I run PBE+D3(BJ) calculations in the unnamed code for 9 sheets that contain selenium, and the table shows the resulting work function, energy above the bulk and density of states near the Fermi level.

```
crystal,form,work function (eV),energy above the bulk (J/m²),DOS within 0.2 eV of the Fermi level (states/eV per atom)
ReWSe4,3 layers,4.1,0.607,0.380
VSe2,4 layers,5.0,0.626,0.683
TaMoSe4,2 layers,5.4,0.622,0.588
Hf2Te2SeS,4 layers,4.8,0.464,0.161
MoTeSe,5 layers,4.6,0.557,0.354
ReMoSe4,2 layers,4.2,0.606,0.425
NbSe2,3 layers,5.6,0.591,0.896
TaSn2SeS5,2 layers,5.8,0.357,0.202
GeSeS,2 layers,5.7,0.368,0.127
```

Crystals with a higher energy above the bulk mostly have a higher density of states near the Fermi level as well, though not without exception. Compare ReWSe4 with NbSe2. The energy above the bulk is 0.607 J/m² for ReWSe4 and 0.591 J/m² for NbSe2. The density of states near the Fermi level is 0.380 states/eV per atom and 0.896 states/eV per atom. So ReWSe4 has the higher energy above the bulk and yet the lower density of states near the Fermi level. The energy above the bulk is highest for VSe2, at 0.626 J/m², and lowest for TaSn2SeS5, at 0.357 J/m².